# Minimum direct gaps across crystals of space group I-42m that contain oxygen

The table lists minimum direct gaps for 6 crystals of space group I-42m that contain oxygen, calculated with PBE in GPAW. Geometry came from a prior r2SCAN relaxation. The mean atomic mass column comes from the chemical formula, not from the calculations.

```
crystal    minimum direct gap (eV)  mean atomic mass (u)
MgZn3O4                        1.4                 35.56
Zn3CdO4                        0.3                 46.57
CaZn3O4                        1.5                 37.53
Na3TaO8                        2.8                 31.49
LaAl2BiO6                      2.7                 49.78
Rb3TaO8                        3.4                 47.11
```

The table gives no clear connection between mean atomic mass and minimum direct gap. The largest minimum direct gap in the table belongs to Rb3TaO8 (3.4 eV), the smallest to Zn3CdO4 (0.3 eV).